The table below lists the longitudinal speed of sound and volume per atom of 8 crystals that contain arsenic, all of which I calculated with PBE in VASP.

| crystal | longitudinal speed of sound (km/s) | volume per atom (Å³) |
|---|---|---|
| Ca2Cd2SbAsI2 (Fmm2) | 2.4 | 42.385 |
| K2Ca2SbAs (P4mm) | 3.5 | 36.845 |
| Al2InBi2As (Cm) | 3.5 | 31.639 |
| Al3Sb2As (P3m1) | 4.9 | 27.970 |
| CaCd2As2 (P-3m1) | 4.0 | 24.811 |
| Ga2InAs2P (Imm2) | 4.7 | 24.544 |
| Ga4SbAsP2 (Amm2) | 4.9 | 23.733 |
| RuOsAs4 (P2/m) | 5.7 | 17.308 |

I find the largest volume per atom for Ca2Cd2SbAsI2 and the smallest for RuOsAs4, at 42.385 Å³ and 17.308 Å³ respectively. On the whole, the longitudinal speed of sound is lower where the volume per atom is larger. The longitudinal speed of sound of Al3Sb2As is higher than that of Ga2InAs2P (4.9 km/s against 4.7 km/s), even though Al3Sb2As has the larger volume per atom (27.970 Å³ against 24.544 Å³).